Point defects in crystals that contain selenium: substitution energy, distance to the site's neighbours and change in volume per atom

Below are r2SCAN+D3(BJ) values of substitution energy, distance to the site's neighbours and change in volume per atom for 8 point defects in crystals that contain selenium, obtained with VASP.

| crystal | crystal structure | defect | substitution energy (eV) | mean distance to neighbours (Å) | change in volume (%) |
|---|---|---|---|---|---|
| NbSe2 | P6_3/mmc | I-doped, cell of 24 atoms | −0.203 | 2.85 | 2.672 |
| Bi4Se3 | R-3m | Cl-doped, cell of 28 atoms | −0.065 | 2.94 | 0.602 |
| BiSe | P-3m1 | Cl-doped, cell of 36 atoms | −0.022 | 2.97 | 0.533 |
| MoSeS | P-6m2 | As-doped, cell of 36 atoms | 1.645 | 2.52 | −0.475 |
| NbWMo2Se8 | P-6m2 | S-doped, cell of 36 atoms | −0.483 | 2.41 | −0.519 |
| PtSnSe2S2 | P3m1 | Nb-doped, cell of 24 atoms | −1.366 | 2.55 | −0.848 |
| WMoSeS3 | P3m1 | V-doped, cell of 24 atoms | −0.285 | 2.36 | −1.100 |
| HfSeS | P3m1 | Al-doped, cell of 24 atoms | 3.256 | 2.51 | −2.588 |

Cl-doped BiSe has the largest distance to the site's neighbours (2.97 Å), V-doped WMoSeS3 the smallest (2.36 Å). Change in volume per atom and distance to the site's neighbours tend to increase together across the table. Compared with Cl-doped BiSe, I-doped NbSe2 has a larger change in volume per atom, 2.672 % against 0.533 %, but a smaller distance to the site's neighbours, 2.85 Å against 2.97 Å. A mean distance to the site's neighbours of 2.43 Å holds for the 3 crystals that contain molybdenum, compared with 2.76 Å for the others.

The defects are neutral, and their energies refer to atoms exchanged with the pure elements.